# Crystals of four elements and their calculated band gap and formation energy

The table lists the band gap and formation energy of 13 crystals of four elements, as calculated with PBEsol in VASP 6.6.1.

| crystal | structure | band gap (eV) | formation energy (eV/atom) |
|---|---|---|---|
| TiCrCuS4 | Imma | 0.00 | -0.95 |
| BaCuTeF | P4/nmm | 0.86 | -1.95 |
| AlIn2AsN2 | Cm | 0.00 | -0.20 |
| Cr4AlGeC2 | P-6m2 | 0.00 | -0.19 |
| CdSnPbS3 | P3m1 | 0.34 | -0.50 |
| NaLuCo4O8 | F-43m | 0.81 | -1.59 |
| TiVMnCu | P4mm | 0.00 | -0.12 |
| Li4VInO6 | Cm | 2.52 | -2.11 |
| Sr2NbAlO6 | I4/m | 3.05 | -3.15 |
| ZrHfTi2O8 | Imm2 | 2.34 | -3.33 |
| Ca3ZrHfO7 | I4mm | 3.14 | -3.25 |
| Hf2TiVN4 | P4mm | 0.00 | -1.73 |
| KAlSiO4 | P6_3 | 4.53 | -2.86 |

The table shows a tendency for the band gap to be smaller in crystals whose formation energy is higher. The tendency does not hold for every pair. For CdSnPbS3, the formation energy is higher than for Hf2TiVN4 (-0.50 eV/atom and -1.73 eV/atom), but the band gap is larger (0.34 eV and 0.00 eV). Separating the 6 crystals that contain oxygen from the rest gives a mean band gap of 2.73 eV for the former and 0.17 eV for the latter.